**Table of maximum zone-centre phonon frequency without LO shift and lattice parameter a for crystals with the cubic Laves structure that contain aluminium**

Maximum zone-centre phonon frequency without LO shift and lattice parameter a of 6 crystals with the cubic Laves structure that contain aluminium, from PET-MAD-S 1.6 calculations in UPET.

| crystal | max. phonon at Γ, no LO shift (cm⁻¹) | a (Å) |
|---|---|---|
| SrAl2 | 266 | 8.270 |
| LaAl2 | 262 | 8.157 |
| CaAl2 | 328 | 7.996 |
| YAl2 | 363 | 7.866 |
| ScAl2 | 466 | 7.533 |
| ZrAl2 | 476 | 7.477 |

Of all entries, SrAl2 has the largest lattice parameter a and ZrAl2 the smallest lattice parameter a, with 8.270 Å and 7.477 Å. Where maximum zone-centre phonon frequency without LO shift is higher, lattice parameter a is mostly smaller. SrAl2 and LaAl2 go against this. SrAl2 has the higher maximum zone-centre phonon frequency without LO shift (266 cm⁻¹ against 262 cm⁻¹) but a larger lattice parameter a (8.270 Å against 8.157 Å). With one element replaced down its group (ScAl2 7.533 Å, YAl2 7.866 Å, LaAl2 8.157 Å), lattice parameter a goes up at each step.